We calculated effective hole mass and minimum direct gap for 10 crystals that contain scandium. The method was r2SCAN, and the program was GPAW. The mean atomic mass comes directly from the formula, not from the calculations.

```
crystal,hole mass (mₑ),mean atomic mass (u),minimum direct gap (eV)
ScIn3N4 (Cm),0.37,55.7,1.025
CsKScAgCl6 (F-43m),0.94,53.8,3.566
Sr2ScTaO6 (P4/mmm),1.48,49.7,1.890
ScTaO4 (I-4m2),1.83,48.3,3.522
ScAlIn2N4 (Cm),1.32,44.7,1.835
KScZr2O6 (Amm2),1.81,36.2,4.188
Sc2AlInN4 (Cmmm),0.35,36.0,1.358
Sc5InN6 (P2/m),0.48,35.3,0.939
Sc5InN6 (Cmmm),0.51,35.3,0.930
YSc4N5 (I4/m),0.36,33.9,1.028
```

On the whole, the minimum direct gap follows the effective hole mass upward. One exception involves Sc5InN6 (Cmmm) and Sc2AlInN4. Of the two, Sc5InN6 (Cmmm) has the larger effective hole mass, 0.51 mₑ to 0.35 mₑ. Its minimum direct gap, at 0.930 eV, is smaller than the 1.358 eV of Sc2AlInN4. Sr2ScTaO6 and CsKScAgCl6 form one more exception. Sr2ScTaO6 has the larger effective hole mass of the two, 1.48 mₑ against 0.94 mₑ. Its minimum direct gap is smaller all the same, 1.890 eV against 3.566 eV. Averaged over the 6 crystals that contain nitrogen, the minimum direct gap is 1.186 eV. The remaining crystals give 3.291 eV. Of all entries, KScZr2O6 has the largest minimum direct gap (4.188 eV). Sc5InN6 (Cmmm) has the smallest (0.930 eV).